The table below covers 7 crystals that contain tellurium. Its columns give the shear modulus, formation energy and Debye temperature. None of these values was measured. They come from LDA calculations in CP2K.

```
crystal      structure  shear modulus (GPa)  formation energy (eV/atom)  elastic Debye temperature (K)
Cd4TeSeS2           Pm                 17.0                       -0.54                         196.14
AlGaCuAgTe4        I-4                 22.2                       -0.26                         215.23
Cu2HgSiTe4        Ama2                 23.3                       -0.05                         208.26
Cu2HgSiTe4        Aem2                 23.6                       -0.05                         209.45
HgGeTeSe        P4/mmm                 28.9                       -0.08                         215.62
SnPb2TeS2         C2/c                 30.9                       -0.44                         224.53
ZrSiTe          P4/nmm                 49.5                       -0.89                         327.96
```

Of all crystals here, ZrSiTe has the highest shear modulus: 49.5 GPa. Cd4TeSeS2 has the lowest shear modulus: 17.0 GPa. In most cases a higher shear modulus goes with a higher Debye temperature. Take Cu2HgSiTe4 (Ama2) and AlGaCuAgTe4. The shear modulus of Cu2HgSiTe4 (Ama2) is higher, 23.3 GPa against 22.2 GPa. But its Debye temperature is lower, 208.26 K against 215.23 K.